For 11 crystals that contain bromine, the maximum zone-centre phonon frequency without LO shift, density and volume per atom were calculated at the PET-MAD-S 1.6+D3(BJ) level using UPET. The results are collected in the following table. The mean atomic mass is not a result of the calculations. It follows directly from the chemical formula.

```
crystal	structure	mean atomic mass (u)	max. phonon at Γ, no LO shift (cm⁻¹)	density (g/cm³)	volume per atom (Å³)
Sn2BrN	Pmn2_1	82.83	469	6.08	22.632
Mg2SnBr6	C2/m	71.86	283	4.08	29.271
AgBr	rock salt	93.89	86	6.57	23.730
Cs2PdBr6	Fm-3m	94.63	252	4.77	32.958
CdPtBr6	R-3m	98.36	224	4.61	35.466
WAsBr	P6_3mc	112.89	289	9.00	20.822
AlCuBr2Cl2	Cm	53.54	382	3.89	22.883
HgIBr	P-4m2	135.80	145	6.19	36.411
CdHgBr4	P-4m2	105.44	191	5.35	32.728
LiAsBr4	R-3m	66.91	266	4.64	23.927
LiLaBr4	R-3m	77.58	173	4.66	27.654
```

The density and the mean atomic mass tend to rise together: where the density is higher, the mean atomic mass is usually higher too. An exception: Sn2BrN has a higher density than CdPtBr6 (6.08 g/cm³ and 4.61 g/cm³), but the mean atomic mass of Sn2BrN, 82.83 u, is lower than that of CdPtBr6, 98.36 u. CdPtBr6 is less dense than Sn2BrN even though its atoms are heavier. The reason is the volume per atom, 35.466 Å³ for CdPtBr6 and 22.632 Å³ for Sn2BrN. Since density is mass over volume per atom, the larger volume decides the comparison. At one end of the density range stands WAsBr with 9.00 g/cm³. At the other end stands AlCuBr2Cl2 with 3.89 g/cm³.